For 14 crystals of two elements, the table reports Young's modulus, formation energy and longitudinal speed of sound as obtained from calculations with SevenNet-l3i5. These calculations were carried out in SevenNet.

| crystal | Young's modulus (GPa) | formation energy (eV/atom) | longitudinal speed of sound (km/s) |
|---|---|---|---|
| Ru5Re (P-62m) | 254 | -0.072 | 5.90 |
| Sr5Ca3 (I4/mmm) | 16 | 0.014 | 3.09 |
| CuIr (NiAs type) | 199 | 0.126 | 4.64 |
| SnS2 (Fd-3m) | 51 | -0.374 | 3.90 |
| Ni3Pd (P6_3/mmc) | 136 | 0.001 | 5.14 |
| Fe4Co3 (R3) | 180 | -0.086 | 6.50 |
| GeSn (zinc blende) | 43 | 0.007 | 3.71 |
| PtW3 (Cu3Au type) | 181 | -0.031 | 4.48 |
| NiRu11 (Pmm2) | 229 | 0.042 | 5.89 |
| InP (NiAs type) | 39 | 0.050 | 3.93 |
| AlMo3 (Immm) | 143 | -0.104 | 5.81 |
| TiO2 (rutile) | 261 | -3.017 | 9.21 |
| AlCo (CsCl type) | 225 | -0.650 | 6.97 |
| TaO2 (Pa-3) | 72 | -2.355 | 4.96 |

Where the longitudinal speed of sound is higher, the Young's modulus is usually higher as well. Ni3Pd runs against this tendency when compared with PtW3. Its longitudinal speed of sound is higher, with 5.14 km/s as opposed to 4.48 km/s. Its Young's modulus, however, is lower, with 136 GPa as opposed to 181 GPa.